**Calculated electronic permittivity, density, band gap and effective electron mass of crystals of space group Amm2**

For 8 crystals of space group Amm2, electronic permittivity, density, band gap and effective electron mass were calculated with the unnamed plane-wave code at the PBEsol level, and the results are collected below.

| crystal | electronic relative permittivity | density (g/cm³) | band gap (eV) | electron mass (mₑ) |
|---|---|---|---|---|
| BaCaHf2O6 | 4.542 | 7.5 | 3.712 | 0.69 |
| Zr3HfO8 | 5.486 | 7.3 | 4.098 | 0.79 |
| Ba2TiSnO6 | 5.124 | 6.6 | 2.276 | 0.42 |
| BaSrZn2O4 | 4.454 | 6.1 | 2.191 | 0.32 |
| Nb6PbO16 | 6.827 | 5.7 | 1.672 | 0.54 |
| BaCaZr2O6 | 4.681 | 5.3 | 3.374 | 0.74 |
| BaCaTi2O6 | 5.949 | 5.1 | 2.151 | 0.68 |
| RbAgB2F8 | 1.937 | 3.2 | 3.648 | 0.89 |

Looking across the table, effective electron mass and band gap tend to rise together, although the trend is not strict. Against this trend, Nb6PbO16 has a larger effective electron mass than BaSrZn2O4 (0.54 mₑ and 0.32 mₑ), but its band gap of 1.672 eV is smaller than the 2.191 eV of BaSrZn2O4. The largest effective electron mass in the table belongs to RbAgB2F8, at 0.89 mₑ, and the smallest to BaSrZn2O4, at 0.32 mₑ.

Whether each of these crystals can actually be made is not shown by such calculations. Some of them exist only on paper.